# Calculated Debye temperature, volume per atom and elastic constant C11 of crystals of space group Pm-3m

For 7 crystals of space group Pm-3m, I calculated the Debye temperature, volume per atom and elastic constant C11 with PET-MAD-S 1.6 in UPET 0.3.1. The results are in the table below.

| crystal | elastic Debye temperature (K) | volume per atom (Å³) | C11 (GPa) |
|---|---|---|---|
| Y3GaP4 | 381 | 22.176 | 188.1 |
| Y3AlP4 | 419 | 21.921 | 191.9 |
| Y3InP4 | 361 | 22.731 | 181.2 |
| Ge | 303 | 19.132 | 164.0 |
| Y3TlP4 | 321 | 23.267 | 172.8 |
| La4SbP3 | 299 | 29.333 | 150.0 |
| Y3ZnN | 375 | 21.673 | 151.5 |

Crystals with a higher Debye temperature tend, on the whole, to have a higher elastic constant C11 as well. For Y3ZnN and Y3TlP4 the tendency is reversed. The Debye temperature is 375 K for Y3ZnN and 321 K for Y3TlP4, while the elastic constant C11 is 151.5 GPa and 172.8 GPa, so that the elastic constant C11 of Y3ZnN is lower despite its higher Debye temperature. The series Y3AlP4 419 K, Y3GaP4 381 K, Y3InP4 361 K, Y3TlP4 321 K varies a single element down its group, and the Debye temperature drops with each step.